We ran LDA calculations in SIESTA 5.4.2 on 8 crystals that contain antimony and collected their band gaps in the table below. Before these calculations, all structures had been relaxed with r2SCAN. Unlike the other columns, the mean atomic mass is simply worked out from the formula.

| crystal | structure | mean atomic mass (u) | band gap (eV) |
|---|---|---|---|
| GeSnSb2Te5 | Cm | 119.2 | 0.00 |
| Cd3Sb2 | Pn-3m | 116.2 | 0.00 |
| Al3GaSb4 | Pmm2 | 79.7 | 0.00 |
| Cu3SbSe4 | I-42m | 78.5 | 0.00 |
| BaSrSb2O6 | Cm | 56.4 | 0.80 |
| NbSbO4 | Pna2_1 | 46.4 | 2.57 |
| Al4SbP3 | Amm2 | 40.3 | 0.32 |
| K3SbO4 | P-43n | 37.9 | 2.61 |

There is a rough trend in the table: a larger band gap mostly comes with a lower mean atomic mass. Take BaSrSb2O6 (band gap 0.80 eV, mean atomic mass 56.4 u) and Al4SbP3 (band gap 0.32 eV, mean atomic mass 40.3 u). The first has the larger band gap, but its mean atomic mass is higher, which goes against the trend. Split the table in two: the 3 crystals that contain oxygen average 1.99 eV in band gap, and the rest average 0.06 eV.